# Crystals of space group I4_1/amd that contain oxygen compared by minimum direct gap, volume per atom and density

The values of minimum direct gap, volume per atom and density in this table are calculated, not measured. They come from SCAN+rVV10 runs in VASP for 8 crystals of space group I4_1/amd that contain oxygen.

```
crystal  minimum direct gap (eV)  volume per atom (Å³)  density (g/cm³)
LiScO2                      4.49                10.035              3.5
LiAlO2                      7.49                 7.668              3.6
ScVO4                       2.99                11.675              3.8
YVO4                        3.30                13.215              4.3
LaVO4                       3.43                15.013              4.7
LiInO2                      3.21                10.720              6.0
BiVO4                       2.80                14.226              6.3
HfSiO4                      6.41                10.554              7.1
```

- The volume per atom ranges from 7.668 Å³ for LiAlO2 to 15.013 Å³ for LaVO4.
- A larger minimum direct gap usually goes with a smaller volume per atom here. This is a tendency, not a strict rule.
- Compare LaVO4 with ScVO4. The minimum direct gap of LaVO4 is larger, at 3.43 eV versus 2.99 eV. Its volume per atom, at 15.013 Å³ versus 11.675 Å³, is larger all the same.
- The mean volume per atom is 13.532 Å³ for the 4 crystals that contain vanadium. It is 9.744 Å³ for the remaining ones.
- Along ScVO4 11.675 Å³, YVO4 13.215 Å³, LaVO4 15.013 Å³, only one element changes, each time to the next one down its group. The volume per atom grows with each step.